## Calculated band gap, density and formation energy for crystals of space group C2/m

Here we compare band gap, density and formation energy for 8 crystals of space group C2/m. The values come from calculations with AM05, run in VASP 6.6.1. One column is different. The mean atomic mass comes from the formula, not from the calculations.

| crystal | band gap (eV) | mean atomic mass (u) | density (g/cm³) | formation energy (eV/atom) |
|---|---|---|---|---|
| SnPb3Te4 | 0.5 | 156 | 7.84 | −0.355 |
| SnPb3S4 | 0.0 | 109 | 7.13 | −0.471 |
| Ge3SnTe4 | 0.2 | 106 | 6.47 | −0.126 |
| HfWN2 | 0.0 | 98 | 15.21 | −0.929 |
| Ge3SnSe4 | 0.0 | 82 | 5.94 | −0.275 |
| Ge3SnS4 | 0.0 | 58 | 4.75 | −0.238 |
| SiGe2 | 0.5 | 58 | 4.35 | 0.015 |
| Ti2SiGe | 0.0 | 49 | 5.51 | −0.585 |

The highest density belongs to HfWN2 (15.21 g/cm³). The lowest density belongs to SiGe2 (4.35 g/cm³). As a rule, a higher density goes with a higher mean atomic mass. Some crystals may not follow it.

HfWN2 goes against this. Its density is higher than that of SnPb3S4, 15.21 g/cm³ against 7.13 g/cm³. Yet its mean atomic mass is lower: 98 u against 109 u. Of the two, SnPb3S4 has the heavier atoms. Still, it is the less dense one. Its atoms take up more room: 25.3 Å³ per atom against 10.7 Å³ for HfWN2. Density is mean atomic mass over volume per atom, so this explains it. Consider the series Ge3SnS4 4.75 g/cm³, Ge3SnSe4 5.94 g/cm³, Ge3SnTe4 6.47 g/cm³. One element moves down a group, and the density increases each time.